We calculated the volume per atom, formation energy and density of 10 crystals that contain indium with HSE06 in the unnamed plane-wave code and give the results in the table. Mean atomic masses are given for comparison. They follow from the formula and are not an output of the calculations.

```
crystal,structure,mean atomic mass (u),volume per atom (Å³),formation energy (eV/atom),density (g/cm³)
Nb3In,P4/mmm,98,18.69,-0.1032,8.741
In2Pt,I4/mcm,142,20.50,-0.5314,11.465
ScInN2,P3m1,47,13.97,-0.8771,5.580
Al5In3Sb4As4,Cm,79,28.71,-0.1870,4.577
In2Cu2TeSeS2,P1,78,24.45,-0.5224,5.326
AlIn3As3N,P3m1,76,23.54,-0.1416,5.381
InFe2Pb,Imm2,108,20.25,0.1066,8.893
GaInAu2S4,I-4,88,22.72,-0.4164,6.456
InRuPb,Imma,141,22.23,0.1347,10.535
K2GaInS4,I-4,49,27.60,-1.0884,2.940
```

The volume per atom ranges from 13.97 Å³ for ScInN2 up to 28.71 Å³ for Al5In3Sb4As4. On the whole, the density falls as the volume per atom rises: where the volume per atom is larger, the density tends to be lower. One case against the tendency: InRuPb has a volume per atom of 22.23 Å³ and ScInN2 one of 13.97 Å³, but the density of InRuPb (10.535 g/cm³) is higher than that of ScInN2 (5.580 g/cm³). Why is InRuPb denser than ScInN2 when each of its atoms takes up more room? Its mean atomic mass is 141 u, compared with 47 u for ScInN2. Since density is mean atomic mass over volume per atom, this difference in mass decides the matter. The tendency also breaks for In2Pt and Nb3In. The volume per atom is larger for In2Pt (20.50 Å³) than for Nb3In (18.69 Å³), yet the density is higher for In2Pt (11.465 g/cm³) than for Nb3In (8.741 g/cm³). Although In2Pt has more volume per atom than Nb3In, it is the denser crystal. Its atoms weigh 142 u on average, while those of Nb3In weigh 98 u. With density equal to mean atomic mass divided by volume per atom, that accounts for the result. The 3 crystals that contain sulfur have a mean volume per atom of 24.92 Å³, the others one of 21.13 Å³.